Minimum optical phonon frequency, mean nearest-neighbour distance and formation energy of crystals that contain gold

I ran 10 crystals that contain gold through VASP 6.6.1 at the PBEsol level. The table gives their minimum optical phonon frequency, mean nearest-neighbour distance and formation energy.

```json
[
  {"crystal": "AlAuS2", "structure": "I-42d", "min. optical phonon at Γ (cm⁻¹)": -31.9, "mean nearest-neighbour distance (Å)": 2.3196, "formation energy (eV/atom)": -0.602},
  {"crystal": "HfAu2Sn", "structure": "Heusler", "min. optical phonon at Γ (cm⁻¹)": 83.4, "mean nearest-neighbour distance (Å)": 2.9259, "formation energy (eV/atom)": -0.325},
  {"crystal": "Cu3AuSn4", "structure": "P-3m1", "min. optical phonon at Γ (cm⁻¹)": 58.7, "mean nearest-neighbour distance (Å)": 2.6047, "formation energy (eV/atom)": -0.111},
  {"crystal": "TlAuP2", "structure": "R3m", "min. optical phonon at Γ (cm⁻¹)": 29.5, "mean nearest-neighbour distance (Å)": 2.4356, "formation energy (eV/atom)": 0.284},
  {"crystal": "ZnAu2SiSe2S2", "structure": "C2", "min. optical phonon at Γ (cm⁻¹)": 39.6, "mean nearest-neighbour distance (Å)": 2.2860, "formation energy (eV/atom)": -0.276},
  {"crystal": "InAuBi", "structure": "P4/nmm", "min. optical phonon at Γ (cm⁻¹)": 47.0, "mean nearest-neighbour distance (Å)": 2.8995, "formation energy (eV/atom)": -0.120},
  {"crystal": "Li2AuAsO4", "structure": "P-42m", "min. optical phonon at Γ (cm⁻¹)": -109.7, "mean nearest-neighbour distance (Å)": 1.8713, "formation energy (eV/atom)": -1.310},
  {"crystal": "Ag6Au", "structure": "R-3", "min. optical phonon at Γ (cm⁻¹)": 84.0, "mean nearest-neighbour distance (Å)": 2.8632, "formation energy (eV/atom)": -0.026},
  {"crystal": "NiAuSn", "structure": "I4/mmm", "min. optical phonon at Γ (cm⁻¹)": 64.3, "mean nearest-neighbour distance (Å)": 2.6636, "formation energy (eV/atom)": -0.163},
  {"crystal": "AuBiTe4", "structure": "P2/m", "min. optical phonon at Γ (cm⁻¹)": 33.2, "mean nearest-neighbour distance (Å)": 2.8296, "formation energy (eV/atom)": -0.085}
]
```

- Of all these crystals, Ag6Au has the highest minimum optical phonon frequency and Li2AuAsO4 the lowest. The values are 84.0 cm⁻¹ and -109.7 cm⁻¹.
- Minimum optical phonon frequency and mean nearest-neighbour distance tend to go together. Where the minimum optical phonon frequency is higher, the mean nearest-neighbour distance is usually larger too.
- The trend breaks for Cu3AuSn4 and AuBiTe4. Their minimum optical phonon frequencies are 58.7 cm⁻¹ and 33.2 cm⁻¹, their mean nearest-neighbour distances 2.6047 Å and 2.8296 Å. So Cu3AuSn4 has the higher minimum optical phonon frequency but a smaller mean nearest-neighbour distance.

In the phonon table, a negative frequency stands for an imaginary one. It means the structure is not stable in this form.